## Overview of effective hole mass and minimum direct gap in crystals of space group P-4m2

Below are the effective hole mass and minimum direct gap of 13 crystals of space group P-4m2. All values were calculated with LDA using VASP 6.6.1.

```json
[
  {"crystal": "Hf4TiSi2GeO16", "hole mass (mₑ)": 3.4, "minimum direct gap (eV)": 4.158},
  {"crystal": "GaAlAs2", "hole mass (mₑ)": 0.2, "minimum direct gap (eV)": 1.049},
  {"crystal": "YTaO4", "hole mass (mₑ)": 1.3, "minimum direct gap (eV)": 2.760},
  {"crystal": "InBN2", "hole mass (mₑ)": 0.3, "minimum direct gap (eV)": 0.905},
  {"crystal": "NbGaO4", "hole mass (mₑ)": 1.1, "minimum direct gap (eV)": 2.376},
  {"crystal": "LuTaO4", "hole mass (mₑ)": 1.3, "minimum direct gap (eV)": 2.807},
  {"crystal": "ZrHf4TiSi2O16", "hole mass (mₑ)": 5.9, "minimum direct gap (eV)": 4.046},
  {"crystal": "AlBAs2", "hole mass (mₑ)": 0.2, "minimum direct gap (eV)": 0.546},
  {"crystal": "AlInAs2", "hole mass (mₑ)": 0.1, "minimum direct gap (eV)": 0.688},
  {"crystal": "Al3GaSb4", "hole mass (mₑ)": 0.1, "minimum direct gap (eV)": 0.845},
  {"crystal": "Cd2TeSe", "hole mass (mₑ)": 0.1, "minimum direct gap (eV)": 0.356},
  {"crystal": "Hf4TiSi2SnO16", "hole mass (mₑ)": 7.6, "minimum direct gap (eV)": 3.759},
  {"crystal": "CaZnO2", "hole mass (mₑ)": 2.0, "minimum direct gap (eV)": 1.971}
]
```

As a rule, a larger minimum direct gap goes with a larger effective hole mass in this table, though not in every case. One exception is Hf4TiSi2GeO16: its minimum direct gap is larger than that of Hf4TiSi2SnO16 (4.158 eV against 3.759 eV), yet its effective hole mass is smaller (3.4 mₑ against 7.6 mₑ). Al3GaSb4 and AlBAs2 also run against the trend. With 0.845 eV against 0.546 eV, Al3GaSb4 has the larger minimum direct gap, but its effective hole mass of 0.1 mₑ is smaller than the 0.2 mₑ found for AlBAs2. Of all entries, Hf4TiSi2GeO16 has the largest minimum direct gap, at 4.158 eV, and Cd2TeSe the smallest, at 0.356 eV. The 3 crystals that contain hafnium have a mean minimum direct gap of 3.988 eV, the others one of 1.430 eV.